**Calculated ionisation energy, band gap and electron affinity of sheets that contain selenium**

We calculated the ionisation energy, band gap and electron affinity of 10 sheets that contain selenium with optB88-vdW, using SIESTA, and list them in the following table. Before the property calculations, each structure was relaxed with PBE+D3(BJ).

```
crystal              form  ionisation energy (eV)  band gap (eV)  electron affinity (eV)
Ga2SeS           2 layers                    5.76            1.8                     3.9
In2SeS       single layer                    6.32            1.8                     4.6
MoSeS        single layer                    5.80            1.6                     4.2
WMoSe4           4 layers                    5.13            0.9                     4.2
WSeS             4 layers                    5.31            0.9                     4.4
BiSbTeSe2        3 layers                    5.46            0.5                     4.9
BiSb3Te4Se2      2 layers                    4.91            0.5                     4.4
HfSn3Se8     single layer                    6.20            0.3                     5.9
Pt2Se3S      single layer                    4.96            0.2                     4.7
Sc2Te2Se     single layer                    5.28            0.2                     5.1
```

Crystals with a larger band gap tend to have a smaller electron affinity. The trend does not hold for In2SeS and WMoSe4, among others: In2SeS has the larger band gap of the two (1.8 eV against 0.9 eV) but a larger electron affinity (4.6 eV against 4.2 eV). Grouping the crystals by whether they contain sulfur gives a mean band gap of 1.3 eV for the 5 that do and 0.5 eV for the others.